The following table holds formation energy, density and volume per atom of 7 crystals of space group Pmn2_1, as computed with PBEsol in VASP 6.6.1. Unlike the other columns, the mean atomic mass is read off the formula rather than computed.

| crystal | formation energy (eV/atom) | density (g/cm³) | volume per atom (Å³) | mean atomic mass (u) |
|---|---|---|---|---|
| KLaSi2O6 | −2.611 | 3.51 | 15.61 | 33.0 |
| Fe3NiB4 | −0.430 | 7.25 | 7.71 | 33.7 |
| TiWO4 | −2.535 | 7.61 | 10.76 | 49.3 |
| Zr2AlP | −0.958 | 5.69 | 17.54 | 60.1 |
| Ge7C | 0.328 | 5.48 | 19.73 | 65.1 |
| Ti2Ag2SiGe | −0.322 | 7.21 | 15.82 | 68.7 |
| Cs4PF | −0.984 | 3.66 | 43.93 | 96.9 |

The mean atomic mass and the volume per atom tend to rise together here: a higher mean atomic mass usually comes with a larger volume per atom. Fe3NiB4 and KLaSi2O6 do not fit the tendency. With the higher mean atomic mass (33.7 u against 33.0 u), Fe3NiB4 still has the smaller volume per atom (7.71 Å³ against 15.61 Å³). The volume per atom is largest for Cs4PF (43.93 Å³) and smallest for Fe3NiB4 (7.71 Å³).